The following table gives the maximum gap near the Fermi level and maximum atomic spin moment for 6 point defects in crystals that contain oxygen. These values come from r2SCAN+D4 calculations carried out in VASP. All structures used here were relaxed beforehand with PBE.

| crystal | crystal structure | defect | max. gap near the Fermi level (eV) | max. spin moment of an atom (μB) |
|---|---|---|---|---|
| Si2N2O | Cmc2_1 | N vacancy, cell of 29 atoms | 1.7 | 0.184 |
| Li2CuO2 | Immm | Li interstitial, cell of 26 atoms | 0.5 | 0.518 |
| ZnBeO2 | P3m1 | Zn vacancy, cell of 35 atoms | 2.8 | 0.348 |
| Mg3ZnO4 | P4/mmm | P-doped, +1.6% biaxial strain in the (001) plane, cell of 32 atoms | 1.5 | 0.200 |
| SiO2 | P4_2/mnm | P-doped, −3.6% biaxial strain in the (001) plane, cell of 24 atoms | 1.5 | 0.421 |
| AlGaO3 | Cm | Ga vacancy (6-fold site), cell of 29 atoms | 3.5 | 0.535 |

Of the crystals in the table, the Ga vacancy in AlGaO3 has the largest maximum gap near the Fermi level (3.5 eV) and the Li interstitial in Li2CuO2 the smallest maximum gap near the Fermi level (0.5 eV). Ordering the crystals by maximum atomic spin moment does not produce a recognizable trend in the maximum gap near the Fermi level.